Calculated effective electron mass and maximum zone-centre phonon frequency without LO shift of crystals of three elements

We calculated the effective electron mass and maximum zone-centre phonon frequency without LO shift for 14 crystals of three elements with PBE in VASP, and the results are listed below.

```
crystal,electron mass (mₑ),"max. phonon at Γ, no LO shift (cm⁻¹)"
Ta2Zn2O7 (Fd-3m),0.3,919
ZrSi5N8 (R-3m),0.5,912
TiSi5C6 (P3m1),0.5,885
ScAlO3 (I4/mcm),1.2,884
YAlO3 (R32),0.5,679
Mg7ZnO8 (P2/m),0.3,644
LaSbO3 (P2_1/m),2.3,636
AlInO3 (R3m),0.3,631
AlBi3O6 (R3),1.6,591
Li3PSe4 (I-42m),1.1,414
Na3LiCl4 (P-43m),0.5,295
La2CdS4 (spinel),0.3,288
LiAuTe (Fddd),0.4,283
LaSeBr (Pnma),1.3,165
```

For this set of crystals, there is no clear link between the effective electron mass and the maximum zone-centre phonon frequency without LO shift.